The table summarizes PBEsol results from VASP for the volume per atom, elastic constant C12, shear modulus and transverse speed of sound of 12 crystals that contain tin.

```
crystal	structure	volume per atom (Å³)	C12 (GPa)	shear modulus (GPa)	transverse speed of sound (km/s)
Hg2GeSnAs4	I-4	26.695	46.67	25.95	1.934
CoCuSn2	P-3m1	17.280	98.78	47.52	2.341
Ge2SnN4	R3m	11.069	125.06	125.31	4.275
In2CdSnP4	I-42m	25.248	52.18	31.24	2.549
HfRu2Sn	Heusler	16.122	144.03	117.77	3.026
CuAg2Sn	I-4m2	16.810	89.11	24.28	1.572
BaSnO3	R-3	16.191	103.31	37.36	2.434
K4SnTe4	P-43m	40.386	7.04	5.68	1.258
CaSnO3	cubic perovskite	13.024	82.33	87.77	4.065
SnC	rock salt	13.345	89.88	105.79	3.608
MnSn2	P4/mmm	21.576	38.67	24.76	1.817
BaSrTiSnO6	F-43m	13.003	98.30	101.55	4.024
```

Looking down the table, the crystals with a higher elastic constant C12 mostly show a higher shear modulus as well. BaSnO3 does not fit this tendency: its elastic constant C12 is higher than that of SnC (103.31 GPa against 89.88 GPa), yet its shear modulus is lower (37.36 GPa against 105.79 GPa).

Likewise, the elastic constant C12 of CuAg2Sn (89.11 GPa) is higher than that of Hg2GeSnAs4 (46.67 GPa), even though the shear modulus of CuAg2Sn is lower: 24.28 GPa against 25.95 GPa. At one end of the range sits HfRu2Sn, with an elastic constant C12 of 144.03 GPa. At the other end is K4SnTe4, with 7.04 GPa.